### Table of minimum direct gaps for crystals of space group P3m1 that contain carbon

The table lists minimum direct gaps for 10 crystals of space group P3m1 that contain carbon, calculated with HSE06@PBE in GPAW. All geometries come from a prior relaxation with r2SCAN. Mean atomic mass needs no calculation. The formula fixes it.

\begin{tabular}{lrr}
\hline
crystal & minimum direct gap (eV) & mean atomic mass (u) \\
\hline
SiC2 & 4.2 & 17.37 \\
Si3CO8 & 7.1 & 18.69 \\
GeC5 & 3.8 & 22.11 \\
Si7GeC8 & 4.3 & 22.83 \\
Si5GeC6 & 4.1 & 23.76 \\
ZrSi7C8 & 1.4 & 23.99 \\
Si5SnC6 & 3.6 & 27.60 \\
Si7PbC8 & 1.7 & 31.24 \\
HfSi3C4 & 2.1 & 38.85 \\
SnC & 1.6 & 65.36 \\
\hline
\end{tabular}

Where the mean atomic mass is higher, the minimum direct gap is usually smaller. Counterexample: HfSi3C4, mean atomic mass 38.85 u, minimum direct gap 2.1 eV, against ZrSi7C8, mean atomic mass 23.99 u, minimum direct gap 1.4 eV. The mean atomic mass is higher for HfSi3C4, the minimum direct gap larger. A pair close in mean atomic mass is Si5GeC6 and ZrSi7C8 (23.76 u, 23.99 u). Their minimum direct gaps are 4.1 eV and 1.4 eV. Si3CO8 has the largest minimum direct gap in the table, 7.1 eV, and ZrSi7C8 the smallest, 1.4 eV.